# Calculated density, electron mean free path at 300 K, electron–phonon coupling constant and phonon-limited resistivity at 300 K for crystals that contain germanium

The table lists the density, electron mean free path at 300 K, electron–phonon coupling constant and phonon-limited resistivity at 300 K of 6 crystals that contain germanium, calculated with PBEsol in the unnamed plane-wave code.

| crystal | structure | density (g/cm³) | electron mean free path at 300 K (nm) | electron–phonon coupling λ | resistivity from phonons at 300 K (μΩ cm) |
|---|---|---|---|---|---|
| NiPdGe2 | Pmc2_1 | 8.92 | 10.89 | 0.26 | 15 |
| CaNi2Ge2 | I4/mmm | 6.25 | 6.08 | 0.41 | 18 |
| LiAuGe | P6_3/mmc | 9.41 | 6.65 | 0.74 | 20 |
| LaAl2Ge2 | P-3m1 | 5.10 | 8.28 | 0.34 | 22 |
| LaAu2Ge2 | I4/mmm | 11.05 | 7.71 | 0.53 | 24 |
| Sc2GeS | R-3m | 4.33 | 8.58 | 0.26 | 34 |

The density is highest for LaAu2Ge2, at 11.05 g/cm³, and lowest for Sc2GeS, at 4.33 g/cm³. The electron–phonon coupling constant and the density tend to rise together: a larger electron–phonon coupling constant usually comes with a higher density. LaAl2Ge2 and NiPdGe2 go against this tendency. LaAl2Ge2 has the larger electron–phonon coupling constant (0.34 against 0.26), yet its density is lower: 5.10 g/cm³ against 8.92 g/cm³.